Computed mean nearest-neighbour distance, formation energy and density of selected crystals of three elements

The following mean nearest-neighbour distance, formation energy and density of 15 crystals of three elements come from calculations I ran in CP2K with optB88-vdW.

```
crystal           mean nearest-neighbour distance (Å)  formation energy (eV/atom)  density (g/cm³)
CdSnS2 (P-6m2)                                   2.60                      -0.441            3.838
AlGa4As5 (Imm2)                                  2.49                      -0.390            4.714
Sc2AlSb3 (P-6m2)                                 2.94                      -0.562            5.162
ZrPbSe3 (R3m)                                    2.77                      -1.011            6.183
WMoS4 (Cm)                                       2.42                      -1.101            6.193
NbMoSe4 (Cm)                                     2.59                      -0.751            6.334
AlGaBi2 (I-42d)                                  2.79                      -0.015            6.341
TiMoC (I4_1md)                                   2.05                      -0.448            6.650
HfSeS (P-6m2)                                    2.64                      -1.443            6.728
Tl6BiSb5 (P-4m2)                                 2.97                       0.200            6.968
Pb2SeS (P4/mmm)                                  3.08                      -0.678            7.431
Ta3Nb2Si5 (Immm)                                 2.58                      -0.072            8.396
Au2PbSb2 (Cmcm)                                  2.69                       0.237            8.484
WTeSe (P6_3mc)                                   2.64                      -0.264            8.943
ZrTa3C4 (Pmmm)                                   2.24                      -0.845           12.289
```

The density is highest for ZrTa3C4 and lowest for CdSnS2. Sorting by formation energy does not bring the density into any clear order. Averaged over the 3 crystals that contain aluminium, the density is 5.406 g/cm³. For the rest it is 7.370 g/cm³.